The table below gathers 7 crystals of space group Pm-3m and gives their longitudinal speed of sound and formation energy, all calculated with PET-MAD-S 1.6 in UPET.

| crystal | longitudinal speed of sound (km/s) | formation energy (eV/atom) |
|---|---|---|
| Ca4TeSe3 | 4.839 | -2.1958 |
| Lu4Se3S | 3.869 | -1.8926 |
| SnPb3F8 | 3.840 | -2.5239 |
| CsK3Cl4 | 3.560 | -2.2182 |
| Sc3HfN4 | 8.281 | -2.2119 |
| Cs3RbF4 | 3.039 | -2.8708 |
| Cs3KF4 | 3.156 | -2.8583 |

The longitudinal speed of sound spans a range from 3.039 km/s for Cs3RbF4 up to 8.281 km/s for Sc3HfN4. There is a general trend linking the two properties. Crystals whose formation energy is higher mostly have a longitudinal speed of sound that is higher too.

Not every crystal follows suit. Although Lu4Se3S exceeds Sc3HfN4 in formation energy, with -1.8926 eV/atom against -2.2119 eV/atom, its longitudinal speed of sound of 3.869 km/s is lower than that of Sc3HfN4, which is 8.281 km/s. A near tie in formation energy (-2.1958 eV/atom for Ca4TeSe3, -2.2119 eV/atom for Sc3HfN4) does not carry over to the longitudinal speed of sound, which is 4.839 km/s for Ca4TeSe3 and 8.281 km/s for Sc3HfN4. A mean longitudinal speed of sound of 3.252 km/s for the 3 crystals that contain caesium stands against 5.207 km/s for all the others.